### Computed longitudinal speed of sound and elastic constant C12 across crystals of three elements

The following table gives longitudinal speed of sound and elastic constant C12 for each of 6 crystals of three elements, as calculated at the LDA level in Quantum ESPRESSO 7.5.

| crystal | longitudinal speed of sound (km/s) | C12 (GPa) |
|---|---|---|
| Zn4Te3Se (P-43m) | 4.0 | 47 |
| AlRu2Mo (Heusler) | 6.5 | 229 |
| ScInO3 (R3c) | 7.0 | 161 |
| Hf3TiB8 (P6/mmm) | 7.9 | 69 |
| ZrCO4 (I4_1/amd) | 8.9 | 32 |
| Ti2CN (P4/mmm) | 10.5 | 189 |

The highest elastic constant C12 in the table belongs to AlRu2Mo, at 229 GPa, and the lowest to ZrCO4, at 32 GPa. No clear connection between the longitudinal speed of sound and the elastic constant C12 can be seen in these data.